### Point defects in crystals that contain tungsten and their calculated distance to the site's neighbours and change in volume per atom

Calculations with PET-OMAD-S in UPET provide the distance to the site's neighbours and change in volume per atom of the 14 point defects in crystals that contain tungsten compiled below.

| crystal | crystal structure | defect | mean distance to neighbours (Å) | change in volume (%) |
|---|---|---|---|---|
| WB2 | P6_3/mmc | S-doped, cell of 24 atoms | 2.009 | 2.595 |
| WN | WC type | 12.5% O, +0.8% biaxial strain in the (0001) plane | 2.293 | 1.733 |
| W2B | I4/mcm | Zr-doped, cell of 24 atoms | 2.797 | 1.513 |
| NbWSi4 | C2/m | 25% Hf, −3% biaxial strain in the (001) plane | 2.668 | 0.954 |
| TaWN2 | P-6m2 | 12.5% O | 2.251 | 0.855 |
| Ti3WC4 | R-3m | Ta-doped, cell of 32 atoms | 2.171 | 0.698 |
| W3Mo | I4/mmm | 25% Nb, +1% biaxial strain in the (001) plane | 2.753 | 0.505 |
| Ta2W2CN3 | P3m1 | O-doped, cell of 32 atoms | 2.256 | 0.476 |
| WMo5 | P2/m | 25% Ta | 2.736 | 0.432 |
| CrAl10W | P312 | Ge-doped, cell of 36 atoms | 2.785 | 0.165 |
| TaWCN | Pmm2 | 12.5% Nb | 2.239 | 0.013 |
| NbVW2 | P2/m | 6.25% Re | 2.710 | -0.285 |
| TaW2N3 | R32 | Ti-doped, +2% biaxial strain in the (0001) plane, cell of 24 atoms | 2.195 | -0.713 |
| TaWMo2P4 | Pmm2 | 6.25% B | 2.379 | -1.294 |

In this set, change in volume per atom and distance to the site's neighbours do not appear to be related in any clear way.